## Formation energy, mean nearest-neighbour distance and density in a set of crystals that contain manganese

For 7 crystals that contain manganese, the table gives the formation energy, mean nearest-neighbour distance and density. These values come from calculations with SevenNet-l3i5, carried out in SevenNet 0.13.0. The mean atomic mass in the table is taken from the formula rather than from the calculations.

| crystal | mean atomic mass (u) | formation energy (eV/atom) | mean nearest-neighbour distance (Å) | density (g/cm³) |
|---|---|---|---|---|
| MnAu3 (Cu3Au type) | 161.5 | -0.008 | 2.88 | 15.9 |
| Mn2Pd (CdI2 type) | 72.1 | 0.124 | 2.45 | 10.1 |
| TaMn2Al (Heusler) | 79.5 | -0.342 | 2.59 | 9.8 |
| MnNi3 (Cu3Au type) | 57.8 | -0.101 | 2.52 | 8.5 |
| MnFe2 (CdI2 type) | 55.5 | 0.019 | 2.42 | 8.2 |
| MnAs (Pnma) | 64.9 | -0.295 | 2.36 | 7.5 |
| Mn3Ni3GeP2 (P-6) | 52.8 | -0.501 | 2.29 | 7.4 |

The mean nearest-neighbour distance spans from 2.29 Å for Mn3Ni3GeP2 up to 2.88 Å for MnAu3. On the whole, crystals with a higher density also have a larger mean nearest-neighbour distance, though the pattern is not without exceptions. The tendency does not always hold. For Mn2Pd the density is 10.1 g/cm³, for TaMn2Al it is 9.8 g/cm³. The mean nearest-neighbour distance of Mn2Pd is 2.45 Å, which is smaller than the 2.59 Å of TaMn2Al.